Bulk modulus, shear modulus, formation energy and elastic constant C13 in a set of crystals that contain sulfur

The table lists the bulk modulus, shear modulus, formation energy and elastic constant C13 of 8 crystals that contain sulfur. All values were calculated with BEEF-vdW in VASP 6.6.1.

```
crystal              bulk modulus (GPa)  shear modulus (GPa)  formation energy (eV/atom)  C13 (GPa)
BaSrCu2S2F2 (P4mm)                56.37                   27                     -2.1639         41
Mg2Al2Te2S3 (P-3m1)               22.92                   14                     -1.0397          5
HfSiS4 (I4_1/amd)                 84.77                   44                     -1.0353         60
MgSnPbS3 (P3m1)                   56.82                   30                     -0.8214         40
CuInS2 (P-4m2)                    60.17                   24                     -0.5368         49
InAgS2 (I-42d)                    46.95                   14                     -0.4841         42
TlCuS2 (P-4m2)                    50.55                   19                     -0.2440         43
TlAgS2 (I-42d)                    41.32                   12                     -0.1669         37
```

The highest elastic constant C13 belongs to HfSiS4. The lowest elastic constant C13 belongs to Mg2Al2Te2S3. Crystals with a higher elastic constant C13 mostly have a higher bulk modulus as well. InAgS2 and MgSnPbS3 go against this tendency. The elastic constant C13 of InAgS2 is higher, at 42 GPa against 40 GPa. Yet its bulk modulus is lower, at 46.95 GPa against 56.82 GPa.